## Calculated mean nearest-neighbour distance, electron affinity and minimum direct gap for films with (11-20) faces

The unnamed code was used to calculate mean nearest-neighbour distance, electron affinity and minimum direct gap at the PBEsol level for 9 films with (11-20) faces, and the table reports the values obtained.

| crystal | crystal structure | film | mean nearest-neighbour distance (Å) | electron affinity (eV) | minimum direct gap (eV) |
|---|---|---|---|---|---|
| MgCN2(11-20) | P6_3/mmc | 6.5 Å | 1.44 | 2.24 | 3.313 |
| InF3(11-20) | R-3c | 10.8 Å | 2.04 | 6.64 | 2.976 |
| SrBiSbO6(11-20) | P312 | 10.9 Å | 2.04 | 5.89 | 1.173 |
| ZnBeS2(11-20) | R3m | 7.2 Å | 2.11 | 3.27 | 3.319 |
| Al2GaInP4(11-20) | R3m | 3.9 Å | 2.32 | 3.82 | 2.093 |
| ZnCdSeS(11-20) | R3m | 10.0 Å | 2.39 | 4.15 | 1.565 |
| GaAlAs2(11-20) | P3m1 | 12.0 Å | 2.43 | 4.11 | 1.377 |
| SiGe2Pb(11-20) | P3m1 | 10.4 Å | 2.48 | 4.41 | 0.369 |
| ScP(11-20) | P6_3/mmc | 3.7 Å | 2.51 | 4.39 | 1.004 |

The largest value of minimum direct gap is found for ZnBeS2(11-20), the smallest for SiGe2Pb(11-20). The two values are 3.319 eV and 0.369 eV. A larger mean nearest-neighbour distance is mostly accompanied by a smaller minimum direct gap. Al2GaInP4(11-20) and SrBiSbO6(11-20) deviate from this tendency. Al2GaInP4(11-20) has the larger mean nearest-neighbour distance of the two (2.32 Å against 2.04 Å), yet its minimum direct gap is larger than that of SrBiSbO6(11-20) (2.093 eV against 1.173 eV).